# Bulk modulus, volume per atom, maximum zone-centre phonon frequency without LO shift and Young's modulus for a set of crystals that contain silicon

The values in the table below are the bulk modulus, volume per atom, maximum zone-centre phonon frequency without LO shift and Young's modulus of 16 crystals that contain silicon, calculated with PBE using CP2K.

```
crystal	structure	bulk modulus (GPa)	volume per atom (Å³)	max. phonon at Γ, no LO shift (cm⁻¹)	Young's modulus (GPa)
Pd2SiGe	P2_1/m	129	16.02	338.1	132
YTaSi2O8	I-4m2	200	11.22	1027.0	245
CoSi	P2_13	214	10.85	425.4	293
TiSiC2	R3m	180	11.80	741.5	188
TaNiSi	half-Heusler	188	15.13	303.3	196
IrSi	P2_13	246	13.54	350.5	227
Hf5SiN8	F-43m	225	12.35	822.6	288
Si7Ge	P-43m	84	20.78	495.9	150
SiGe3Pb2	Cm	44	29.20	342.3	64
TiSi2SnO8	Immm	220	9.83	811.6	321
SiGeO4	I-4	29	15.57	946.5	56
SiO2	rutile	267	8.04	903.3	474
SiGe	Cm	74	22.05	470.1	134
Si3Ge	P-4m2	81	21.20	483.1	143
SiGe	Pmna	74	22.08	481.3	135
Pt2SiGe	P2_1/m	152	16.20	376.0	162
```

No crystal in the table has a Young's modulus above that of SiO2, which is 474 GPa, or below that of SiGeO4, which is 56 GPa. The bulk modulus follows the Young's modulus fairly well, in the sense that crystals whose Young's modulus is higher mostly have a higher bulk modulus too. CoSi and IrSi go against the trend. With a Young's modulus of 293 GPa, CoSi lies above IrSi at 227 GPa, while its bulk modulus is lower, at 214 GPa against 246 GPa. Keep in mind that PBE tends to give slightly larger volumes than measured, so the densities are slightly too low.